# Crystals that contain gallium: minimum direct gaps

For 8 crystals that contain gallium we have calculated the minimum direct gaps with MS2, and the runs were done in GPAW. The results are tabulated below. Before these calculations, all structures were relaxed with r2SCAN. The column of mean atomic mass comes from the chemical formula, not from the calculations.

```
crystal    structure  mean atomic mass (u)  minimum direct gap (eV)
Sc3GaO6           R3                 30.06                      4.9
Ga2TeS2       I4_1md                 66.23                      2.6
AlGaInP3        Imm2                 50.74                      1.9
AlGaInP3        P3m1                 50.74                      1.6
GaB2PN2         P3m1                 25.06                      1.2
AlGaInAs3       P3m1                 72.72                      0.6
ZnGaCuSe3         Cm                 72.59                      0.3
GaIn3Te4        I422                115.57                      0.2
```

Of the crystals listed, Sc3GaO6 has the largest minimum direct gap, at 4.9 eV, whilst GaIn3Te4 has the smallest, at 0.2 eV. On the whole, crystals with a larger minimum direct gap have a lower mean atomic mass. The tendency is not without exceptions. Ga2TeS2 goes against this: its minimum direct gap is larger than that of GaB2PN2 (2.6 eV against 1.2 eV), yet its mean atomic mass is higher (66.23 u against 25.06 u).